VASP was used to compute the density, density of states near the Fermi level and volume per atom of 8 crystals of three elements with PBE. The table collects the results. Unlike the other values, the mean atomic mass is fixed by the formula alone.

| crystal | density (g/cm³) | DOS within 0.2 eV of the Fermi level (states/eV per atom) | volume per atom (Å³) | mean atomic mass (u) |
|---|---|---|---|---|
| Ti2AlCo (P4/mmm) | 5.133 | 1.154 | 14.69 | 45 |
| CoSbO4 (I-4m2) | 5.663 | 0.368 | 11.96 | 41 |
| MgFePd (Imma) | 6.515 | 0.622 | 15.85 | 62 |
| Ti2SiPb (Pmn2_1) | 7.266 | 0.575 | 18.91 | 83 |
| TaCuS2 (P6_3mc) | 7.787 | 0.041 | 16.45 | 77 |
| WMo3N4 (P2/m) | 10.824 | 0.446 | 10.12 | 66 |
| AgAuPb6 (R-3m) | 11.117 | 0.452 | 28.90 | 194 |
| TiAlIr2 (P4/mmm) | 13.118 | 0.400 | 14.53 | 115 |

- Sort the crystals by density, and the mean atomic mass mostly climbs along with it.
- The tendency does not hold for WMo3N4 and Ti2SiPb. With 10.824 g/cm³ against 7.266 g/cm³, WMo3N4 has the higher density, but with 66 u against 83 u, its mean atomic mass is lower.
- Ti2SiPb has the heavier atoms, but it is still less dense than WMo3N4. Density is the mean atomic mass over the volume per atom. The volume per atom of Ti2SiPb is 18.91 Å³, and that of WMo3N4 is 10.12 Å³. The larger volume decides the matter.
- At the top for density stands TiAlIr2, with 13.118 g/cm³. At the bottom stands Ti2AlCo, with 5.133 g/cm³.